Each row is one of 19 silicon-doped crystals. The columns hold the distance to the site's neighbours and change in volume per atom. We calculated them in UPET with PET-OMAD-S.

| crystal | crystal structure | defect | mean distance to neighbours (Å) | change in volume (%) |
|---|---|---|---|---|
| AlB2SbP2 | P3m1 | Si-doped, cell of 24 atoms | 2.03 | −3.02 |
| Sb | R-3m | Si-doped, +1.5% biaxial strain in the (0001) plane, cell of 32 atoms | 2.99 | −0.96 |
| Cu2HgGeS4 | Pmn2_1 | Si-doped, cell of 32 atoms | 2.16 | −0.88 |
| Zr2Ir | I4/mcm | Si-doped, cell of 24 atoms | 2.77 | −0.79 |
| GaInSbAs | P3m1 | Si-doped, cell of 36 atoms | 2.49 | −0.78 |
| BaRu2As2 | I4/mmm | Si-doped, cell of 25 atoms | 2.33 | −0.71 |
| YCo2Ge2 | I4/mmm | Si-doped, cell of 25 atoms | 2.30 | −0.70 |
| Pd | fcc | Si-doped, cell of 27 atoms | 2.69 | −0.67 |
| AlAgAs2P2 | C2 | Si-doped, cell of 24 atoms | 2.38 | −0.59 |
| Ga3SbAs2 | P3m1 | Si-doped, cell of 24 atoms | 2.40 | −0.54 |
| LiGa2Ir | Heusler | Si-doped, cell of 32 atoms | 2.54 | −0.53 |
| AlInCdO4 | R3m | Si-doped, cell of 28 atoms | 1.77 | −0.49 |
| Rh | fcc | Si-doped, cell of 27 atoms | 2.64 | −0.49 |
| Ga6AsP5 | Cm | Si-doped, cell of 36 atoms | 2.37 | −0.43 |
| KAlTe2 | I4/mcm | Si-doped, −2% biaxial strain in the (001) plane, cell of 32 atoms | 2.58 | −0.43 |
| GaAlSb2 | Pmc2_1 | Si-doped, cell of 32 atoms | 2.61 | −0.42 |
| Ga2InBi2Sb | P3m1 | Si-doped, cell of 24 atoms | 2.74 | 0.12 |
| AlTlAsP | Pmm2 | Si-doped, cell of 32 atoms | 2.50 | 0.51 |
| Zn2Ni2SbAs | P4mm | Si-doped, cell of 24 atoms | 2.42 | 0.69 |

Si-doped Zn2Ni2SbAs has the largest change in volume per atom in the table, at 0.69 %. Si-doped AlB2SbP2 has the smallest change in volume per atom, at −3.02 %. In this table, the change in volume per atom and the distance to the site's neighbours show no clear relation.